Volume per atom and entropy at 298 K for crystals that contain yttrium

For 18 crystals that contain yttrium I ran PBEsol calculations in VASP. The table shows the resulting volume per atom and entropy at 298 K. The mean atomic mass isn't a calculated result. It follows directly from the formula.

```
crystal               volume per atom (Å³)  mean atomic mass (u)  entropy at 298 K (J/(K·mol of atoms))
Y4Cd3Hg (Im-3m)                       24.9                   112                                   46.8
YCd (CsCl type)                       25.1                   101                                   46.0
K3LaY2Te6 (C2/m)                      35.4                   100                                   45.1
YBi (rock salt)                       30.3                   149                                   43.6
Y2Tl2TeS3 (Cm)                        26.9                   101                                   42.2
YPtBi (half-Heusler)                  24.5                   164                                   41.6
LaYSe2 (P4/mmm)                       25.3                    96                                   39.2
YSe (rock salt)                       23.0                    84                                   37.8
Y4Sb3P (Pm-3m)                        27.1                    94                                   37.2
YRh2 (cubic Laves)                    17.2                    98                                   36.0
LaY3As4 (Pm-3m)                       25.0                    88                                   35.2
LuYNi2Sb2 (P-4m2)                     20.1                   104                                   34.8
YAl (CsCl type)                       22.6                    58                                   32.5
Y3ScS4 (Pm-3m)                        19.6                    55                                   29.5
YCuO2 (R-3m)                          15.1                    46                                   24.7
YCo3B2 (P6/mmm)                       10.5                    48                                   21.9
YScTa2O8 (P2)                         12.1                    52                                   19.4
Y2HfB6 (R-3m)                         11.1                    47                                   14.7
```

I get the highest entropy at 298 K for Y4Cd3Hg, 46.8 J/(K·mol of atoms), and the lowest entropy at 298 K for Y2HfB6, 14.7 J/(K·mol of atoms). In general, the entropy at 298 K and the mean atomic mass go up together here. Where the entropy at 298 K is higher, the mean atomic mass tends to be higher too.

It doesn't hold for every pair. For LaYSe2 I get an entropy at 298 K of 39.2 J/(K·mol of atoms) and a mean atomic mass of 96 u, for LuYNi2Sb2 an entropy at 298 K of 34.8 J/(K·mol of atoms) and a mean atomic mass of 104 u, so LaYSe2 has the higher entropy at 298 K but its mean atomic mass is lower. I also see this with YCd compared to YPtBi. The entropy at 298 K of YCd is higher, 46.0 J/(K·mol of atoms) against 41.6 J/(K·mol of atoms), while its mean atomic mass is lower, 101 u against 164 u. Y2Tl2TeS3 and YPtBi have nearly the same entropy at 298 K (42.2 J/(K·mol of atoms) and 41.6 J/(K·mol of atoms)), but their mean atomic mass differs clearly: 101 u against 164 u.